# Data brief on crystals that contain molybdenum: band gaps

For 10 crystals that contain molybdenum, I give the band gaps below. These are calculated values, obtained with HSE06@PBE as implemented in GPAW. Before these calculations, all structures were relaxed with PBEsol. Unlike the other columns, the mean atomic mass follows from the formula alone.

| crystal | structure | mean atomic mass (u) | band gap (eV) |
|---|---|---|---|
| MgZnMo2O8 | P2 | 34.13 | 4.22 |
| Sr2MgMoO6 | I4/m | 39.15 | 4.08 |
| MoTeO6 | P4/mbm | 39.94 | 1.92 |
| NaLaMoO5 | P4/nmm | 42.23 | 4.81 |
| BaSrMo2O8 | I-4 | 45.40 | 5.68 |
| In2MoO6 | P-31m | 46.84 | 3.69 |
| WMoO6 | P4/nmm | 46.97 | 1.81 |
| WMoO6 | Pmm2 | 46.97 | 1.84 |
| W3MoO12 | P4/mmm | 52.47 | 1.80 |
| Ag6MoGeS8 | Pm | 67.02 | 1.47 |

The largest band gap in the table belongs to BaSrMo2O8, at 5.68 eV, and the smallest to Ag6MoGeS8, at 1.47 eV. The band gap and the mean atomic mass tend to move in opposite directions in this table. I note an exception in BaSrMo2O8 and Sr2MgMoO6. The band gap is 5.68 eV for BaSrMo2O8 and 4.08 eV for Sr2MgMoO6, and the mean atomic mass is 45.40 u and 39.15 u, so the mean atomic mass of BaSrMo2O8 is higher. Averaged over the 3 crystals that contain tungsten, the band gap is 1.82 eV, against 3.70 eV for the rest.

A calculation like this cannot tell me whether all of these crystals can be made. Some of them are known only on paper.